Calculated formation energy and mean nearest-neighbour distance for crystals that contain carbon

This section looks at 13 crystals that contain carbon. For each of them, the formation energy and mean nearest-neighbour distance were calculated with PBEsol, using VASP 6.6.1.

```json
[
  {"crystal": "LaScCO (R3m)", "formation energy (eV/atom)": -1.5822, "mean nearest-neighbour distance (Å)": 2.39},
  {"crystal": "Hf3Nb3CN5 (P2/m)", "formation energy (eV/atom)": -1.4959, "mean nearest-neighbour distance (Å)": 2.20},
  {"crystal": "Ti4C3N (R-3m)", "formation energy (eV/atom)": -1.2001, "mean nearest-neighbour distance (Å)": 2.12},
  {"crystal": "TaNb4VC2N4 (Cm)", "formation energy (eV/atom)": -0.9883, "mean nearest-neighbour distance (Å)": 2.19},
  {"crystal": "Hf4AlInC2 (P-6m2)", "formation energy (eV/atom)": -0.7682, "mean nearest-neighbour distance (Å)": 2.45},
  {"crystal": "Zr2Al3C4 (P6_3/mmc)", "formation energy (eV/atom)": -0.5277, "mean nearest-neighbour distance (Å)": 2.10},
  {"crystal": "BaC2S2N2 (C2/c)", "formation energy (eV/atom)": -0.4923, "mean nearest-neighbour distance (Å)": 1.54},
  {"crystal": "Hf3TaC4 (P-43m)", "formation energy (eV/atom)": -0.2636, "mean nearest-neighbour distance (Å)": 2.10},
  {"crystal": "GaNi3C (Pm-3m)", "formation energy (eV/atom)": -0.1342, "mean nearest-neighbour distance (Å)": 2.02},
  {"crystal": "VSi3C4 (P3m1)", "formation energy (eV/atom)": -0.1338, "mean nearest-neighbour distance (Å)": 1.89},
  {"crystal": "ThP2C (R-3m)", "formation energy (eV/atom)": -0.0657, "mean nearest-neighbour distance (Å)": 1.99},
  {"crystal": "MnCN2 (P-6m2)", "formation energy (eV/atom)": -0.0217, "mean nearest-neighbour distance (Å)": 1.48},
  {"crystal": "Si2GeC (Pm)", "formation energy (eV/atom)": 0.7081, "mean nearest-neighbour distance (Å)": 2.04}
]
```

- When the crystals are compared, those with a higher formation energy usually show a smaller mean nearest-neighbour distance, though there may be exceptions.
- Si2GeC departs from this tendency: its formation energy is higher than that of BaC2S2N2 (0.7081 eV/atom against −0.4923 eV/atom), yet its mean nearest-neighbour distance is larger (2.04 Å against 1.54 Å).
- A further exception is Hf4AlInC2. Its formation energy is higher than that of Hf3Nb3CN5 (−0.7682 eV/atom compared with −1.4959 eV/atom), yet its mean nearest-neighbour distance (2.45 Å) is larger than that of Hf3Nb3CN5 (2.20 Å).
- The largest mean nearest-neighbour distance is found for Hf4AlInC2 and the smallest for MnCN2, with values of 2.45 Å and 1.48 Å.